Computed distance to the site's neighbours and change in volume per atom for point defects in crystals that contain sulfur

Below are 12 point defects in crystals that contain sulfur. The columns give their distance to the site's neighbours and change in volume per atom. These values come from PET-OMat-S+D3(BJ) calculations in UPET.

| crystal | crystal structure | defect | mean distance to neighbours (Å) | change in volume (%) |
|---|---|---|---|---|
| Cu2ZnSnS4 | I-42m | Bi-doped, cell of 32 atoms | 2.64 | 1.45 |
| MoS2 | P6_3/mmc | Y-doped, cell of 24 atoms | 2.57 | 2.76 |
| WSeS | P-6m2 | Sb-doped, cell of 24 atoms | 2.74 | 2.15 |
| Ga4Se3S | Pm | As-doped, cell of 32 atoms | 2.42 | -0.28 |
| ZrSn2Se5S | P3m1 | Bi-doped, cell of 36 atoms | 2.83 | 0.76 |
| Ga3InSe3S | P3m1 | P-doped, cell of 32 atoms | 2.34 | -1.03 |
| GeSn4Se5S5 | P3m1 | 8.33% Bi | 2.82 | 0.54 |
| Zn6SeS5 | P3m1 | Cd-doped, cell of 36 atoms | 2.53 | 1.44 |
| Pt3SnSe2S6 | P3m1 | Cl-doped, cell of 36 atoms | 2.51 | -0.04 |
| BaS | I4/mmm | 25% Sb, +1% biaxial strain in the (001) plane | 3.31 | 3.44 |
| Hf3Se2S4 | P-3m1 | 25% As | 2.78 | 0.46 |
| Mo2SeS3 | Pmn2_1 | 8.33% P | 2.44 | -0.75 |

BaS with 25% Sb has the largest change in volume per atom in the table, at 3.44 %. P-doped Ga3InSe3S has the smallest, at -1.03 %. Crystals with a larger distance to the site's neighbours mostly have a larger change in volume per atom as well. This is a tendency, not a strict rule. An exception: Bi-doped ZrSn2Se5S has a distance to the site's neighbours of 2.83 Å, above the 2.57 Å of Y-doped MoS2. Its change in volume per atom, 0.76 %, is smaller than the 2.76 % of Y-doped MoS2. 9 crystals contain selenium. Their mean change in volume per atom is 0.36 %. The mean for the others is 2.55 %.